## Data set: minimum direct gap and mean nearest-neighbour distance of films that contain oxygen

Here we report the minimum direct gap and mean nearest-neighbour distance for 9 films that contain oxygen, all calculated with PBEsol using CP2K.

```
crystal	crystal structure	film	minimum direct gap (eV)	mean nearest-neighbour distance (Å)
SnO2(001)	Pa-3	10.3 Å	0.412	2.0723
HfSiO4(010)	Cmmm	13.0 Å	1.597	1.8476
NbNO(110)	I4_1md	9.7 Å	1.738	1.9002
ZrTiO4(001)	P2_1	15.3 Å	2.501	1.9402
YAsO4(110)	I4_1/amd	10.0 Å	3.191	1.8150
GeO2(0001)	P3_221	11.4 Å	3.578	1.7568
HfO2(100)	P4_2/nmc	7.1 Å	3.894	1.9915
LaTaO4(010)	P2/c	17.0 Å	4.036	1.9827
LaNbO4(001)	I4_1/a	5.9 Å	4.123	1.9467
```

At 2.0723 Å, the mean nearest-neighbour distance of SnO2(001) is the largest in the table. GeO2(0001) sits at the other end with 1.7568 Å. We see no clear link between the mean nearest-neighbour distance and the minimum direct gap across this table. With mean nearest-neighbour distances of 1.9402 Å and 1.9467 Å, ZrTiO4(001) and LaNbO4(001) are almost alike in this respect. Their minimum direct gaps, 2.501 eV and 4.123 eV, are not.